**Table of work function and density of states near the Fermi level for films that contain palladium**

The following table gathers 10 films that contain palladium, together with their work function and density of states near the Fermi level as calculated at the PBE level in SIESTA 5.4.2.

```
crystal         crystal structure                     film  work function (eV)  DOS within 0.2 eV of the Fermi level (states/eV per atom)
Ni2Pd(111)                      –  12 Å, Pd at the surface                 5.2                                                        1.5
Hf3PdSi4(100)                   –  14 Å, Pd at the surface                 4.7                                                        0.4
HfPd3(0001)              P6_3/mmc                   20.9 Å                 4.6                                                        0.1
Ni2PdGe3(010)                   –  10 Å, Pd at the surface                 4.5                                                        0.3
ZnPd(101)                  P4/mmm                    4.4 Å                 4.4                                                        0.3
HfAuPd(110)                     –  10 Å, Au at the surface                 4.3                                                        0.5
NiPdSi2(010)               Pmc2_1                   11.9 Å                 4.2                                                        0.5
NiPdBi2(10-10)              P-3m1                   11.0 Å                 4.1                                                        0.7
PdPb2(101)                 I4/mcm                    9.1 Å                 3.7                                                        0.6
SrZnPdSi2(100)              I-4m2                    4.3 Å                 2.7                                                        0.4
```

Of all the crystals here, Ni2Pd(111) has the highest density of states near the Fermi level (1.5 states/eV per atom), while HfPd3(0001) has the lowest (0.1 states/eV per atom). For this set of crystals, the density of states near the Fermi level neither rises nor falls in any recognisable way with the work function.